The table lists 7 films with (010) faces with their work function and density of states near the Fermi level. All values were calculated with PW91 in Quantum ESPRESSO. Relaxation of the structures was done earlier, with PBEsol.

```
crystal          crystal structure                     film  work function (eV)  DOS within 0.2 eV of the Fermi level (states/eV per atom)
NiCu3Au2(010)                    –  11 Å, Au at the surface                5.11                                                      0.368
ZrSi(010)                     Pnma                    3.8 Å                3.87                                                      0.612
NiPdSi2(010)                     –  12 Å, Pd at the surface                4.33                                                      0.452
Ni2PdPtSi4(010)                  –  12 Å, Pt at the surface                4.71                                                      0.478
TiNbSi2(010)                     –   8 Å, Nb at the surface                3.85                                                      0.787
HfTiSi2(010)                     –   8 Å, Hf at the surface                3.55                                                      0.682
Zr4CN(010)                    Cmmm                   15.3 Å                3.22                                                      0.683
```

The work function is largest for NiCu3Au2(010) (5.11 eV) and smallest for Zr4CN(010) (3.22 eV). The work function and the density of states near the Fermi level tend to move in opposite directions. A larger work function usually comes with a lower density of states near the Fermi level.

Compare Ni2PdPtSi4(010) with NiPdSi2(010). The work function is 4.71 eV for Ni2PdPtSi4(010) and 4.33 eV for NiPdSi2(010). The density of states near the Fermi level is 0.478 states/eV per atom for Ni2PdPtSi4(010) and 0.452 states/eV per atom for NiPdSi2(010), so it is higher for the crystal with the larger work function. ZrSi(010) and TiNbSi2(010) have nearly the same work function, 3.87 eV and 3.85 eV. Their densities of states near the Fermi level differ clearly, with 0.612 states/eV per atom against 0.787 states/eV per atom. The 3 crystals that contain nickel have a mean work function of 4.72 eV. The others have a mean of 3.62 eV.